### Maximum zone-centre phonon frequency without LO shift, Fermi velocity, minimum optical phonon frequency and formation energy of crystals of space group P4mm that contain palladium

For 7 crystals of space group P4mm that contain palladium, maximum zone-centre phonon frequency without LO shift, Fermi velocity, minimum optical phonon frequency and formation energy were computed at the PBE level with VASP, as listed below.

| crystal | max. phonon at Γ, no LO shift (cm⁻¹) | mean Fermi velocity (×10⁵ m/s) | min. optical phonon at Γ (cm⁻¹) | formation energy (eV/atom) |
|---|---|---|---|---|
| CoPdSiGe | 338 | 3.56 | 138 | -0.284 |
| MnAlNiPd | 301 | 4.91 | 128 | -0.449 |
| Ti2ZnPd | 287 | 3.04 | 147 | -0.411 |
| FeCo2Pd | 266 | 3.35 | 108 | 0.016 |
| TiFe2Pd | 262 | 2.47 | 143 | -0.233 |
| TiPdPt2 | 260 | 3.97 | 65 | -0.481 |
| MnCoPdPt | 230 | 2.43 | 97 | -0.049 |

FeCo2Pd has the highest formation energy in the table, 0.016 eV/atom, and TiPdPt2 the lowest, -0.481 eV/atom. Crystals with a higher formation energy mostly have a lower Fermi velocity. The trend breaks for FeCo2Pd and TiFe2Pd. Although the formation energy of FeCo2Pd is higher, at 0.016 eV/atom against -0.233 eV/atom, its Fermi velocity of 3.35 ×10⁵ m/s is higher than the 2.47 ×10⁵ m/s of TiFe2Pd.